Density and volume per atom in a set of elemental crystals

What follows is a table of 21 elemental crystals with their density and volume per atom. None of the values is measured. All were calculated at the optB88-vdW level using VASP.

| crystal | density (g/cm³) | volume per atom (Å³) |
|---|---|---|
| Be (P4/mmm) | 1.32 | 11.31 |
| Ca (bcc) | 1.65 | 40.24 |
| Mg (I4/mmm) | 1.77 | 22.81 |
| Mg (hcp) | 1.78 | 22.69 |
| Al (fcc) | 2.69 | 16.68 |
| Si (P6/mmm) | 3.01 | 15.51 |
| Ge (diamond) | 5.08 | 23.76 |
| Ge (P6_3/mmc) | 5.08 | 23.73 |
| As (Pm-3m) | 6.01 | 20.71 |
| Te (P3_121) | 6.11 | 34.68 |
| Te (R-3m) | 6.39 | 33.18 |
| In (bcc) | 6.84 | 27.86 |
| Sn (bcc) | 7.05 | 27.95 |
| Cd (bcc) | 7.99 | 23.37 |
| Lu (bcc) | 10.20 | 28.50 |
| Ag (fcc) | 10.20 | 17.56 |
| Pb (fcc) | 10.91 | 31.54 |
| Ru (hcp) | 12.16 | 13.80 |
| Au (fcc) | 18.18 | 17.99 |
| W (fcc) | 18.54 | 16.47 |
| Os (hcp) | 21.92 | 14.41 |

We see no systematic link between the volume per atom and the density among these crystals. Density is the mean atomic mass divided by the volume per atom. With the mass in u and the volume in Å³, multiplying by 1.6605 gives the density in g/cm³. With volumes per atom of 16.68 Å³ and 16.47 Å³, Al and W are nearly level, whereas their densities of 2.69 g/cm³ and 18.54 g/cm³ are not.